Using VASP 6.6.1 with PBEsol, I obtained density, mean nearest-neighbour distance and band gap for 8 crystals that contain oxygen. These are listed in the table. Band gaps calculated with PBEsol are usually smaller than measured ones.

```
crystal           density (g/cm³)  mean nearest-neighbour distance (Å)  band gap (eV)
Li16Ta2N8O (R-3)              3.9                                1.997            3.4
GaAgSn2O6 (R3)                7.2                                2.043            0.0
ZrTiCoNiO6 (R3)               5.6                                1.970            0.2
LiCo3O6 (C2/m)                4.8                                1.886            0.0
MnSiO3 (R-3)                  4.6                                1.831            2.2
Ca2OF2 (Cmmm)                 3.1                                2.287            2.9
MgGa4CdO8 (R3m)               5.9                                1.954            1.4
SiGeSnCO8 (Imm2)              4.2                                1.580            2.0
```

The band gap and the density tend to move in opposite directions: a larger band gap usually comes with a lower density. MgGa4CdO8 and LiCo3O6 are an exception. MgGa4CdO8 has the larger band gap (1.4 eV against 0.0 eV). Yet its density is higher, at 5.9 g/cm³ against 4.8 g/cm³.